### Table of elastic constant C11, elastic constant C44, Poisson's ratio and elastic constant C13 for crystals that contain oxygen

The table lists elastic constant C11, elastic constant C44, Poisson's ratio and elastic constant C13 for 17 crystals that contain oxygen. All values were calculated with PET-OMat-S in UPET 0.3.1.

| crystal | structure | C11 (GPa) | C44 (GPa) | Poisson's ratio | C13 (GPa) |
|---|---|---|---|---|---|
| MgCoO2 | P4/mmm | 220.4 | 2.79 | 0.33 | 4.6 |
| RbAlC2O6 | R-3 | 173.4 | 19.03 | 0.26 | 33.3 |
| BaCaMo2O8 | I-4 | 99.8 | 20.60 | 0.33 | 42.1 |
| La2O3 | P-4m2 | 154.3 | 37.13 | 0.29 | 51.9 |
| LaEuVPO8 | I-4m2 | 167.4 | 31.89 | 0.34 | 63.5 |
| CdP2O6 | P-31m | 402.2 | 40.43 | 0.29 | 67.5 |
| NaLiHfWO6 | R3 | 210.9 | 86.48 | 0.21 | 69.2 |
| Hf2MnZnO6 | R3 | 273.5 | 29.29 | 0.36 | 83.5 |
| TiIn3O6 | R3 | 240.2 | 50.70 | 0.32 | 84.7 |
| CdSnO2 | P4/mmm | 153.9 | 36.88 | 0.35 | 85.1 |
| TiInO3 | R3c | 216.2 | 51.67 | 0.31 | 87.7 |
| LaHfTaO6 | P312 | 264.7 | 51.52 | 0.32 | 88.6 |
| AlCd2AgO4 | I-42m | 127.4 | 31.60 | 0.39 | 88.9 |
| LuGaIn2O6 | P-6m2 | 235.2 | 64.32 | 0.34 | 94.5 |
| LaEuTi2O6 | P4/mmm | 317.6 | 71.48 | 0.29 | 103.3 |
| ScTi2BiO6 | R3 | 267.0 | 55.57 | 0.35 | 119.9 |
| MgRuO3 | R-3 | 188.8 | 76.69 | 0.35 | 123.2 |

The highest elastic constant C13 is that of MgRuO3, at 123.2 GPa. The lowest elastic constant C13 is that of MgCoO2, at 4.6 GPa. A higher elastic constant C13 mostly goes with a higher elastic constant C44 in this table. AlCd2AgO4 goes against this: its elastic constant C13 is higher than that of NaLiHfWO6 (88.9 GPa against 69.2 GPa), yet its elastic constant C44 is lower (31.60 GPa against 86.48 GPa). Hf2MnZnO6 and La2O3 do not follow the trend either. The elastic constant C13 of Hf2MnZnO6 (83.5 GPa) is higher than that of La2O3 (51.9 GPa), but the elastic constant C44 of Hf2MnZnO6 (29.29 GPa) is lower than the elastic constant C44 of La2O3 (37.13 GPa). Makeability is not shown here. Some entries are crystals that exist only on paper.